For 10 films with (111) faces the table gives work function and density of states near the Fermi level. The numbers were calculated with LDA, run in VASP. Structure relaxation was done first, with PBE, and the values here build on those structures.

| crystal | crystal structure | film | work function (eV) | DOS within 0.2 eV of the Fermi level (states/eV per atom) |
|---|---|---|---|---|
| YPb3(111) | Cu3Au type | 14.1 Å | 3.97 | 0.641 |
| LaPd3(111) | Cu3Au type | 12.2 Å | 4.00 | 0.333 |
| Ta(111) | bcc | 22.0 Å | 4.13 | 1.297 |
| Zr3Al(111) | Cu3Au type | 7.6 Å | 4.25 | 1.814 |
| CoSi2(111) | fluorite | 12.4 Å | 5.20 | 0.538 |
| Ni3Pd(111) | Cu3Au type | 8.4 Å | 5.43 | 1.947 |
| Ni(111) | fcc | 16.3 Å | 5.43 | 1.883 |
| Ni3Pt(111) | Cu3Au type | 4.2 Å | 5.58 | 2.005 |
| Au(111) | fcc | 12.0 Å | 5.64 | 0.318 |
| VPt3(111) | Cu3Au type | 4.5 Å | 5.81 | 1.041 |

There is no clear pattern between density of states near the Fermi level and work function across these crystals.